Results for crystals of space group I-4m2: elastic constant C33, elastic constant C12 and volume per atom

The following table summarises elastic constant C33, elastic constant C12 and volume per atom for 11 crystals of space group I-4m2. The values were computed in UPET 0.3.1 at the PET-OMat-S level. These results do not show that every crystal listed can be made. Some of them exist only on paper.

\begin{tabular}{lrrr}
\hline
crystal & C33 (GPa) & C12 (GPa) & volume per atom (Å³) \\
\hline
Ti2NiSi & 215.63 & 282.23 & 14.054 \\
HfFePdSi2 & 318.89 & 154.52 & 14.631 \\
MgCu4O5 & 128.11 & 91.00 & 11.699 \\
MgCd4O5 & 106.85 & 62.19 & 16.002 \\
Al2InAs2N & 93.64 & 51.79 & 19.673 \\
Ge2Sn3C & 82.24 & 32.79 & 24.952 \\
Zn2HgSe2S & 75.22 & 26.36 & 24.590 \\
Zn5Te2S3 & 75.94 & 24.34 & 23.681 \\
AlGa2In2As5 & 83.40 & 21.98 & 25.974 \\
Mg2HgTe3 & 41.17 & 20.00 & 35.275 \\
Cd2HgTe2Se & 45.68 & 19.70 & 34.296 \\
\hline
\end{tabular}

At the ends of the range of the elastic constant C12 stand Ti2NiSi (282.23 GPa) and Cd2HgTe2Se (19.70 GPa). The elastic constant C12 and the volume per atom tend to move in opposite directions, a higher elastic constant C12 usually being accompanied by a smaller volume per atom. The tendency does not hold for Ge2Sn3C compared with Zn5Te2S3. With elastic constant C12 values of 32.79 GPa and 24.34 GPa, their volumes per atom are 24.952 Å³ and 23.681 Å³, so the volume per atom of Ge2Sn3C is larger.